Using UPET with PET-OMat-S, we computed formation energy, Poisson's ratio and maximum zone-centre phonon frequency without LO shift for 13 crystals that contain cobalt. The values follow.

```
crystal              formation energy (eV/atom)  Poisson's ratio  max. phonon at Γ, no LO shift (cm⁻¹)
MnCoNi2 (F-43m)                           0.050             0.37                                245.19
Cr2GaCo (Heusler)                         0.149             0.35                                264.55
CoWSi2 (P4/mmm)                          −0.121             0.34                                406.48
Al6Co3Ni2Ag (P-3m1)                      −0.453             0.33                                333.96
Co2NiAg (P4mm)                            0.193             0.32                                250.64
Co2Ni2Si3Ge (Pm)                         −0.435             0.32                                404.53
Co6Pd2Si7Ge (Pm)                         −0.470             0.31                                426.72
Co3PtSi4 (Pm)                            −0.558             0.30                                438.06
Fe2Co3Ni2Pt (Pmmm)                       −0.089             0.28                                258.06
Co6Ir (P-3m1)                             0.041             0.26                                281.88
Co3Ni2Ru3 (Pmm2)                          0.130             0.25                                254.96
Fe4CoPt5 (P4/mmm)                        −0.204             0.21                                291.30
FeCoPt2 (Pmmm)                           −0.171            −0.10                                250.03
```

Crystals whose maximum zone-centre phonon frequency without LO shift is higher tend to have a lower formation energy. One case against the tendency is Cr2GaCo versus FeCoPt2: maximum zone-centre phonon frequency without LO shift 264.55 cm⁻¹ against 250.03 cm⁻¹, but formation energy 0.149 eV/atom against −0.171 eV/atom, so the formation energy of Cr2GaCo is higher. Crystals that contain silicon (4 in all) average 418.95 cm⁻¹ in maximum zone-centre phonon frequency without LO shift, against 270.06 cm⁻¹ for the remaining ones.